## Table of density of states near the Fermi level, change in volume per atom and distance to the site's neighbours: point defects in crystals that contain copper

I ran r2SCAN calculations in VASP 6.6.1 for 11 point defects in crystals that contain copper and collected their density of states near the Fermi level, change in volume per atom and distance to the site's neighbours in the table below.

```
crystal      crystal structure                      defect  DOS within 0.4 eV of the Fermi level (states/eV per atom)  change in volume (%)  mean distance to neighbours (Å)
Ta2Cu3Ag                  P3m1                     12.5% W                                                       0.54                -0.821                             2.82
CaCu5                   P6/mmm                      25% Ta                                                       0.49                -3.413                             3.02
Al6Cu3IrRu4               Amm2                    16.7% Ga                                                       0.46                 0.312                             2.76
Al2Cu2Rh                   R3m                    7.14% Si                                                       0.45                -0.226                             2.63
Al4CuPt                   I422  Sn-doped, cell of 24 atoms                                                       0.33                 2.151                             3.05
SrCuSb                P6_3/mmc                      25% Lu                                                       0.32                -5.390                             3.08
CuAg                      R-3m  Ir-doped, cell of 32 atoms                                                       0.29                 0.299                             2.74
CuAg5Sn2                    Pm                      25% Cd                                                       0.28                -1.274                             2.94
Al3CuAg                   P3m1  Li-doped, cell of 30 atoms                                                       0.27                -0.707                             2.66
Ga2Cu                   P4/mmm  Ni-doped, cell of 24 atoms                                                       0.26                -0.825                             2.62
Cu5AgSn2                  Pmm2                      25% Sb                                                       0.23                 0.862                             2.86
```

There is no clear tendency linking density of states near the Fermi level and distance to the site's neighbours among these entries. I get the highest density of states near the Fermi level for Ta2Cu3Ag with 12.5% W, at 0.54 states/eV per atom, and the lowest density of states near the Fermi level for Cu5AgSn2 with 25% Sb, at 0.23 states/eV per atom.